## Listing of volume per atom and shear modulus for crystals with the cubic perovskite structure

Below are 7 crystals with the cubic perovskite structure with their volume per atom and shear modulus, each calculated in SIESTA 5.4.2 using vdW-DF-cx.

```json
[
  {"crystal": "CsSnI3", "volume per atom (Å³)": 48.102, "shear modulus (GPa)": 9.0},
  {"crystal": "KPbCl3", "volume per atom (Å³)": 34.652, "shear modulus (GPa)": 9.2},
  {"crystal": "CsSnBr3", "volume per atom (Å³)": 39.845, "shear modulus (GPa)": 10.0},
  {"crystal": "CsSnCl3", "volume per atom (Å³)": 34.788, "shear modulus (GPa)": 11.4},
  {"crystal": "KHgCl3", "volume per atom (Å³)": 28.166, "shear modulus (GPa)": 13.2},
  {"crystal": "CsNbSe3", "volume per atom (Å³)": 27.207, "shear modulus (GPa)": 37.8},
  {"crystal": "LaAuO3", "volume per atom (Å³)": 14.147, "shear modulus (GPa)": 37.9}
]
```

- A higher shear modulus mostly comes with a smaller volume per atom.
- Not every pair follows the rule. The shear modulus of CsSnBr3 is higher than that of KPbCl3, 10.0 GPa against 9.2 GPa, yet its volume per atom, 39.845 Å³, is larger than that of KPbCl3, 34.652 Å³.
- Down one group, the volume per atom rises at each step: CsSnCl3 34.788 Å³, CsSnBr3 39.845 Å³, CsSnI3 48.102 Å³.